# Data set of point defects in crystals that contain magnesium: defect formation energy, outward shift of the neighbours and maximum shift of a host atom

For 18 point defects in crystals that contain magnesium we calculated the defect formation energy, outward shift of the neighbours and maximum shift of a host atom with SevenNet-0, using SevenNet, and collected the results in the table below.

| crystal | crystal structure | defect | defect formation energy (eV) | mean outward shift of neighbours (Å) | max. shift of a host atom (Å) |
|---|---|---|---|---|---|
| Mg2Hf3O8 | P6_3mc | Mg vacancy (4-fold site), cell of 25 atoms | 7.439 | 0.213 | 0.234 |
| MgO | P6_3/mmc | O vacancy, cell of 31 atoms | 6.335 | 0.011 | 0.067 |
| MgZn2O3 | P3m1 | O vacancy (site 1 of 6), cell of 35 atoms | 6.103 | -0.087 | 0.281 |
| MgTa2O6 | P4_2/mnm | O vacancy (site 1 of 2), cell of 35 atoms | 5.842 | 0.229 | 0.318 |
| MgSb2O6 | P4_2/mnm | Sb-on-Mg antisite, cell of 36 atoms | 5.707 | 0.103 | 0.147 |
| MgGeO3 | R32 | Ge-on-Mg antisite, cell of 40 atoms | 5.043 | 0.070 | 0.162 |
| Mg2ZnCdO4 | P4/mmm | O vacancy (next to 2 Cd and 4 Mg), cell of 31 atoms | 4.673 | -0.101 | 0.700 |
| Mg5ZnS6 | Cmmm | Mg vacancy (site 3 of 3), cell of 23 atoms | 4.459 | 0.086 | 0.325 |
| MgAlInO4 | R3m | In-on-Al antisite, cell of 28 atoms | 4.111 | 0.185 | 0.209 |
| MgZn2Cd3O6 | P3m1 | O vacancy (site 5 of 6), cell of 35 atoms | 2.312 | -0.270 | 0.305 |
| Mg4SiGe | P4/mmm | Mg-on-Si antisite, cell of 24 atoms | 1.804 | 0.144 | 0.144 |
| MgZn3Hg2S6 | Cm | S vacancy (site 5 of 6), cell of 23 atoms | 1.661 | -0.084 | 0.738 |
| Mg2Al3GaO8 | R-3m | Al-on-Mg antisite, cell of 28 atoms | 1.392 | -0.116 | 0.152 |
| MgAl2 | Cmcm | Al vacancy (next to 8 Al and 4 Mg), cell of 35 atoms | 0.337 | -0.044 | 0.349 |
| CaLi4MgSi2 | R3m | Ca-on-Li antisite (next to 3 Li and 3 Si), cell of 32 atoms | 0.084 | 0.195 | 0.282 |
| Mg3Sn | Cu3Au type | Sn-on-Mg antisite, cell of 32 atoms | 0.009 | 0.032 | 0.097 |
| MgZnCdO3 | Cmc2_1 | Zn-on-Cd antisite, cell of 24 atoms | -0.794 | -0.170 | 0.224 |
| MgZnO2 | R-3m | Mg-on-Zn antisite, cell of 52 atoms | -2.842 | -0.031 | 0.031 |

Of the crystals listed, the S vacancy in MgZn3Hg2S6 has the largest maximum shift of a host atom (0.738 Å) and the Mg-on-Zn antisite in MgZnO2 the smallest (0.031 Å). Within this set, there is no clear link between maximum shift of a host atom and outward shift of the neighbours. A nearly equal maximum shift of a host atom does not mean a similar outward shift of the neighbours. The O vacancy in MgZn2O3 has 0.281 Å and -0.087 Å, the Ca-on-Li antisite in CaLi4MgSi2 has 0.282 Å and 0.195 Å. If you separate the 7 crystals that contain zinc from the others, their mean maximum shift of a host atom is 0.372 Å, against 0.196 Å for the remainder. Keep in mind that the defects are neutral and that their energies refer to exchange of atoms with the pure elements.